# Surface energy, ionisation energy and mean nearest-neighbour distance of films with (10-10) faces

Here the surface energy, ionisation energy and mean nearest-neighbour distance of 13 films with (10-10) faces are shown. Each value was calculated in Quantum ESPRESSO 7.5, with PBE as the method.

| crystal | crystal structure | film | surface energy (J/m²) | ionisation energy (eV) | mean nearest-neighbour distance (Å) |
|---|---|---|---|---|---|
| CuCl(10-10) | wurtzite | 10.0 Å | -0.13 | 5.4 | 2.2778 |
| CsInI2(10-10) | P-3m1 | 17.9 Å | 0.07 | 5.2 | 3.4957 |
| HgS(10-10) | wurtzite | 7.4 Å | 0.13 | 5.6 | 2.5058 |
| MgTe(10-10) | wurtzite | 4.0 Å | 0.25 | 5.8 | 2.7428 |
| CdS(10-10) | wurtzite | 14.6 Å | 0.32 | 5.9 | 2.5231 |
| InAs(10-10) | wurtzite | 11.3 Å | 0.38 | 4.9 | 2.6454 |
| InP(10-10) | wurtzite | 3.6 Å | 0.40 | 5.3 | 2.5212 |
| MgS(10-10) | P6_3mc | 7.0 Å | 0.58 | 6.6 | 2.3979 |
| AlP(10-10) | wurtzite | 6.7 Å | 0.77 | 5.8 | 2.3156 |
| AlN(10-10) | wurtzite | 10.9 Å | 2.12 | 5.6 | 1.8500 |
| Si5PbC6(10-10) | P31m | 9.6 Å | 2.30 | 5.8 | 1.8676 |
| Sc2GaN3(10-10) | P-3m1 | 10.9 Å | 2.56 | 4.3 | 2.0637 |
| Sc2InN3(10-10) | P-3m1 | 8.5 Å | 2.61 | 3.7 | 2.0950 |

The highest ionisation energy in the table is found for MgS(10-10) (6.6 eV), and the lowest ionisation energy for Sc2InN3(10-10) (3.7 eV). In this table, surface energy and ionisation energy are not related in any clear way. A mean ionisation energy of 4.5 eV is found for the 3 crystals that contain nitrogen, and one of 5.6 eV for all the others.